### Computed values of mean nearest-neighbour distance, longitudinal speed of sound, Poisson's ratio and elastic constant C12 for crystals that contain mercury

This table holds calculated mean nearest-neighbour distance, longitudinal speed of sound, Poisson's ratio and elastic constant C12 for 12 crystals that contain mercury. I ran the calculations in CP2K at the LDA level.

\begin{tabular}{lrrrrr}
\hline
crystal & structure & mean nearest-neighbour distance (Å) & longitudinal speed of sound (km/s) & Poisson's ratio & C12 (GPa) \\
\hline
Cs2HgSnTe4 & I-42m & 3.01 & 2.3 & 0.303 & 14 \\
CsHgSb & P6\_3/mmc & 3.17 & 2.6 & 0.278 & 35 \\
Hg5TeSe4 & I-4m2 & 2.66 & 3.0 & 0.380 & 35 \\
Cd4HgTe5 & R3m & 2.79 & 3.2 & 0.350 & 35 \\
Cd2HgTe3 & P3m1 & 2.79 & 3.1 & 0.355 & 36 \\
KHgSb & P6\_3/mmc & 3.06 & 2.8 & 0.240 & 38 \\
HgCdTe2 & P3m1 & 2.80 & 3.0 & 0.358 & 38 \\
CdHg2Te2S & P3m1 & 2.66 & 3.1 & 0.369 & 39 \\
CdHgS2 & P-4m2 & 2.52 & 3.7 & 0.380 & 42 \\
Cd2HgSeS2 & P3m1 & 2.53 & 3.7 & 0.376 & 51 \\
Ag2HgSnSe4 & I-42m & 2.57 & 3.4 & 0.386 & 54 \\
Zn5HgS6 & P3m1 & 2.31 & 4.9 & 0.328 & 61 \\
\hline
\end{tabular}

The Poisson's ratio ranges from 0.240 for KHgSb to 0.386 for Ag2HgSnSe4. I find that a higher Poisson's ratio usually goes with a smaller mean nearest-neighbour distance here. The tendency does not hold for Hg5TeSe4 and Zn5HgS6. The Poisson's ratio of Hg5TeSe4 is higher (0.380 against 0.328), but its mean nearest-neighbour distance (2.66 Å) is larger than that of Zn5HgS6 (2.31 Å). Separating out the 3 crystals that contain selenium gives a mean Poisson's ratio of 0.381 for them and 0.329 for the rest.